**Table of maximum shift of a host atom, defect formation energy and outward shift of the neighbours for aluminium vacancies**

The maximum shift of a host atom, defect formation energy and outward shift of the neighbours given here for 10 aluminium vacancies are results of PET-OMat-S calculations carried out with UPET 0.3.1.

```
crystal,crystal structure,defect,max. shift of a host atom (Å),defect formation energy (eV),mean outward shift of neighbours (Å)
TiAl2,Cmcm,"Al vacancy (next to 6 Al and 6 Ti), cell of 35 atoms",0.039,1.8,0.0
TaNbAl6,C2/m,"Al vacancy (next to 8 Al, 1 Nb and 3 Ta), cell of 23 atoms",0.109,2.2,0.0
Ti2NbAl9,C2/m,"Al vacancy (site 5 of 5), cell of 35 atoms",0.083,2.2,0.0
AlInSbAs,P3m1,"Al vacancy (next to 4 As), cell of 35 atoms",0.245,3.1,0.1
Al6CoRu3,P3m1,"Al vacancy (site 2 of 6), cell of 29 atoms",0.332,3.1,-0.1
Ti3Al,P6_3/mmc,"Al vacancy, cell of 23 atoms",0.032,3.2,0.0
Ga3AlAs4,R3m,"Al vacancy, cell of 31 atoms",0.277,3.4,-0.1
GaAlAs2,Cm,"Al vacancy (site 2 of 3), cell of 23 atoms",0.214,3.6,-0.1
Al2AsP,P3m1,"Al vacancy (next to 1 As and 3 P), cell of 31 atoms",0.397,4.5,0.0
Al2GaInN4,Pm,"Al vacancy (site 2 of 2), cell of 31 atoms",0.374,8.7,0.3
```

Among the crystals listed, the defect formation energy is highest for the Al vacancy in Al2GaInN4 at 8.7 eV and lowest for the Al vacancy in TiAl2 at 1.8 eV. A tendency is seen for the maximum shift of a host atom to be larger in crystals whose defect formation energy is higher. The Al vacancy in Ti3Al does not follow this tendency. Compared with the Al vacancy in TaNbAl6, it has the higher defect formation energy (3.2 eV against 2.2 eV), but the smaller maximum shift of a host atom (0.032 Å against 0.109 Å). For the 3 crystals that contain gallium, the defect formation energy averages 5.2 eV. The remaining crystals average 2.9 eV.

The defects are neutral, and their energies refer to atoms exchanged with the pure elements.